Table of calculated effective electron mass and effective hole mass for crystals that contain antimony

Calculations with VASP 6.6.1 at the mBJ level yielded the effective electron mass and effective hole mass reported below for 18 crystals that contain antimony. The crystal structures used in these calculations had previously been relaxed at the r2SCAN level.

```
crystal               structure  electron mass (mₑ)  hole mass (mₑ)
K3Sb2Cl9                   P321               1.131            0.90
AgHgSbS3                     Cc               0.758            0.90
LaAl2SbO6                P4/mmm               0.605            0.92
Ge2BiSbS5                    Cm               0.295            0.54
Ga2BSbAs2                  P3m1               0.224            0.20
AlSbO3         cubic perovskite               0.210            0.38
Al2GaInSb4                P-42m               0.155            0.17
AlIn3SbAsP2                  Cm               0.120            0.23
Al3GaIn2SbAs5                Cm               0.114            0.22
AlGa2SbAs2                 P3m1               0.110            0.18
AlIn3Sb2P2                 Cmm2               0.102            0.19
Al2GaIn3Sb6                P31m               0.079            0.15
AlGa2Sb3                     Cm               0.076            0.14
Al2In4SbAs5                  Cm               0.074            0.17
AlGaIn2Sb4                P-4m2               0.055            0.12
In2SbP                    P-4m2               0.050            0.12
In4Sb3P                   P-43m               0.032            0.08
GaIn4Sb5                    I-4               0.025            0.06
```

Of all entries, K3Sb2Cl9 shows the largest effective electron mass, 1.131 mₑ, and GaIn4Sb5 the smallest, 0.025 mₑ. The effective electron mass and the effective hole mass tend to increase together, so that crystals whose effective electron mass is larger mostly show a larger effective hole mass. This trend does not hold for every pair, however. Of Al2GaInSb4 and AlIn3Sb2P2, Al2GaInSb4 has the larger effective electron mass (0.155 mₑ against 0.102 mₑ), yet its effective hole mass (0.17 mₑ) is smaller than that of AlIn3Sb2P2 (0.19 mₑ). These calculations do not establish that all of the crystals can be made. Some of them exist only on paper.